**The mean nearest-neighbour distance, density and density of states near the Fermi level of crystals that contain nitrogen**

The table below lists the mean nearest-neighbour distance, density and density of states near the Fermi level of 6 crystals that contain nitrogen, all of which I calculated with vdW-DF-cx in SIESTA.

```
crystal            mean nearest-neighbour distance (Å)  density (g/cm³)  DOS within 0.2 eV of the Fermi level (states/eV per atom)
Hf2N (Pnnm)                                     2.2307            13.53                                                      0.465
HfTa2Nb2N5 (R-3m)                               2.2016            12.20                                                      0.414
In2AsN (R3m)                                    2.3146             6.03                                                      0.199
FeB3N4 (P-6m2)                                  1.5530             3.10                                                      0.165
Zr2HfAl2N5 (R-3m)                               2.1447             7.60                                                      0.233
CoN2 (CdI2 type)                                1.8898             5.79                                                      0.820
```

Crystals with a higher density mostly have a larger mean nearest-neighbour distance as well, though this is a tendency and not a strict rule. I noticed at least one case that does not fit. With 12.20 g/cm³, the density of HfTa2Nb2N5 is higher than the 6.03 g/cm³ of In2AsN, but the mean nearest-neighbour distance of HfTa2Nb2N5 is smaller, at 2.2016 Å against 2.3146 Å.